## Table: maximum atomic spin moment and density of states near the Fermi level of films with (001) faces that contain cobalt

The table below gives the maximum atomic spin moment and density of states near the Fermi level of 8 films with (001) faces that contain cobalt, all calculated with LDA in FLEUR MaX-R8.1. For the geometries, I used structures that had been relaxed with PBEsol beforehand.

| crystal | crystal structure | film | max. spin moment of an atom (μB) | DOS within 0.2 eV of the Fermi level (states/eV per atom) |
|---|---|---|---|---|
| Co5Ni(001) | P2/m | 6.0 Å | 1.696 | 1.45 |
| Co(001) | fcc | 6.9 Å | 1.760 | 1.34 |
| Co2Ni3(001) | Immm | 18.4 Å | 1.823 | 1.28 |
| FeCo2(001) | I4/mmm | 21.3 Å | 2.336 | 1.32 |
| Fe3CoNi(001) | – | 13 Å, Co at the surface | 2.347 | 1.33 |
| Fe3Co2(001) | I4/mmm | 7.0 Å | 2.817 | 1.44 |
| Fe2CoO3(001) | – | 13 Å, Fe at the surface | 3.490 | 0.85 |
| FeCoSnO3(001) | – | 13 Å, Sn at the surface | 3.506 | 0.64 |

On the whole, crystals with a higher density of states near the Fermi level have a smaller maximum atomic spin moment, though not without exceptions. There are exceptions, such as Fe3Co2(001) compared with Co2Ni3(001). The density of states near the Fermi level is higher for Fe3Co2(001), at 1.44 states/eV per atom rather than 1.28 states/eV per atom, and yet the maximum atomic spin moment is larger, at 2.817 μB rather than 1.823 μB. Compare Co5Ni(001) and Fe3Co2(001): nearly equal in density of states near the Fermi level (1.45 states/eV per atom, 1.44 states/eV per atom), yet clearly apart in maximum atomic spin moment (1.696 μB, 2.817 μB).